Table of band gap and ionisation energy for films that contain phosphorus

For 17 films that contain phosphorus, the table gives band gap and ionisation energy as calculated with PBE in the unnamed code.

\begin{tabular}{lrrrr}
\hline
crystal & crystal structure & film & band gap (eV) & ionisation energy (eV) \\
\hline
AlInP2(11-20) & R3m & 4.0 Å & 2.1 & 5.757 \\
Al3As2P(11-20) & P3m1 & 4.0 Å & 2.1 & 5.766 \\
GaIn4P5(11-20) & R3m & 4.2 Å & 1.9 & 5.469 \\
MgGeP2(010) & Pna2\_1 & 16.3 Å & 1.4 & 5.443 \\
AlGa2AsP2(11-20) & P3m1 & 7.9 Å & 1.2 & 5.356 \\
MgSiP2(110) & I-42d & 8.1 Å & 1.1 & 5.365 \\
Ga3As2P(010) & Imm2 & 18.0 Å & 1.0 & 4.965 \\
AlTlAsP(010) & Pm & 10.4 Å & 0.9 & 5.172 \\
AuPS4(100) & I-4 & 9.8 Å & 0.7 & 5.885 \\
In2SbP(110) & – & 8 Å, Sb at the surface & 0.6 & 4.274 \\
InBP2(11-20) & P3m1 & 7.3 Å & 0.6 & 4.842 \\
Ga6Sb3AsP2(10-10) & P31m & 12.5 Å & 0.6 & 4.639 \\
Al2Ga3P5(11-20) & R3m & 5.8 Å & 0.6 & 5.559 \\
Ba3P4(010) & Fdd2 & 18.3 Å & 0.5 & 2.844 \\
InB3Sb2P2(11-20) & R3m & 9.3 Å & 0.4 & 4.730 \\
In2BSb2P(11-20) & P3m1 & 8.4 Å & 0.3 & 4.545 \\
BaCaGa4P4(11-20) & P-3m1 & 7.9 Å & 0.2 & 3.293 \\
\hline
\end{tabular}

The band gap mostly rises with the ionisation energy: a higher ionisation energy tends to mean a larger band gap. One exception is AuPS4(100). Its ionisation energy is higher than that of MgGeP2(010), 5.885 eV against 5.443 eV, but its band gap is smaller, 0.7 eV against 1.4 eV. Al2Ga3P5(11-20) is a further exception: its ionisation energy is higher than that of Ga3As2P(010) (5.559 eV against 4.965 eV), yet its band gap is smaller (0.6 eV against 1.0 eV). AuPS4(100) has the highest ionisation energy, 5.885 eV, and Ba3P4(010) the lowest, 2.844 eV.